## Calculated elastic constant C13, transverse speed of sound and elastic constant C12 for crystals that contain mercury

This table gives 17 crystals that contain mercury with their elastic constant C13, transverse speed of sound and elastic constant C12, calculated in SIESTA with PBEsol. The mean atomic mass is fixed by the formula and is not a result of the runs.

| crystal | structure | C13 (GPa) | transverse speed of sound (km/s) | mean atomic mass (u) | C12 (GPa) |
|---|---|---|---|---|---|
| HgTe | P3_121 | 25 | 1.30 | 164 | 17.1 |
| BaHg2P2 | P-3m1 | 35 | 1.76 | 120 | 38.1 |
| ZnHgTeSe | R3m | 38 | 1.47 | 118 | 39.9 |
| HgCdTe2 | P3m1 | 32 | 1.39 | 142 | 40.6 |
| HgTe | wurtzite | 34 | 1.38 | 164 | 40.6 |
| ZnHgSe2 | P6_3mc | 40 | 1.56 | 106 | 43.2 |
| MgCdHgSe3 | P3m1 | 38 | 1.48 | 96 | 43.4 |
| MgHgSe2 | P6_3mc | 35 | 1.51 | 96 | 43.9 |
| Li4NiHg2Sn | R3m | 36 | 1.86 | 76 | 44.4 |
| HgCdSe2 | P6_3mc | 40 | 1.38 | 118 | 46.6 |
| Hg2TeS | P3m1 | 39 | 1.31 | 140 | 46.6 |
| Hg4TeS3 | P3m1 | 43 | 1.25 | 128 | 51.8 |
| ZnHgS2 | P3m1 | 51 | 1.68 | 83 | 52.5 |
| CdHgSeS | P3m1 | 45 | 1.40 | 106 | 54.0 |
| Hg2SeS | P3m1 | 45 | 1.16 | 128 | 55.2 |
| CdHgS2 | P3m1 | 48 | 1.50 | 94 | 55.3 |
| Hg4SeS3 | P3m1 | 56 | 1.49 | 122 | 68.3 |

Transverse speed of sound is highest for Li4NiHg2Sn (1.86 km/s) and lowest for Hg2SeS (1.16 km/s). Mean atomic mass tends to be lower where transverse speed of sound is higher. Compare BaHg2P2 and MgCdHgSe3. BaHg2P2 has a higher transverse speed of sound (1.76 km/s vs 1.48 km/s), but its mean atomic mass is higher: 120 u vs 96 u.